Crystals that contain nickel compared by elastic constant C44, density, minimum optical phonon frequency and longitudinal speed of sound

The table below gives the calculated elastic constant C44, density, minimum optical phonon frequency and longitudinal speed of sound of 15 crystals that contain nickel, obtained with MACE-MPA-0 in MACE.

| crystal | structure | C44 (GPa) | density (g/cm³) | min. optical phonon at Γ (cm⁻¹) | longitudinal speed of sound (km/s) |
|---|---|---|---|---|---|
| NiIrSn4 | P4/mmm | 23 | 9.4 | 70.3 | 3.65 |
| AlNiCuRu | P4mm | 121 | 8.4 | 135.9 | 5.64 |
| InNi2Cu | P4/mmm | 99 | 9.2 | 110.2 | 4.88 |
| Fe7CoNi5Pd | P4mm | 104 | 8.5 | 43.8 | 5.54 |
| Ni2O3 | R-3c | 70 | 5.9 | 154.6 | 7.14 |
| NiPtRu2 | P4mm | 148 | 13.8 | 92.4 | 5.37 |
| CrFeNi2 | P4mm | 129 | 8.3 | 126.6 | 5.99 |
| CoNiMoSi6 | I4mm | 103 | 5.1 | 107.2 | 6.90 |
| NiPtSi | P3m1 | 46 | 11.3 | 88.8 | 4.47 |
| FeNi7 | Fm-3m | 133 | 8.8 | 133.8 | 6.18 |
| Ni2Rh | CdI2 type | 96 | 9.9 | 107.9 | 6.02 |
| AlNiCu2 | R3m | 55 | 7.2 | 91.0 | 5.32 |
| Ni3Ag3Sn2 | P4mm | 30 | 9.5 | 55.3 | 3.65 |
| NiRuGe4 | R-3m | 26 | 7.5 | 54.5 | 4.57 |
| NiTe | NiAs type | 35 | 8.3 | 82.5 | 4.12 |

On the whole, the longitudinal speed of sound is higher where the elastic constant C44 is higher. Not every pair fits. NiPtRu2 has an elastic constant C44 of 148 GPa and Ni2O3 one of 70 GPa, yet the longitudinal speed of sound of NiPtRu2 (5.37 km/s) is lower than that of Ni2O3 (7.14 km/s).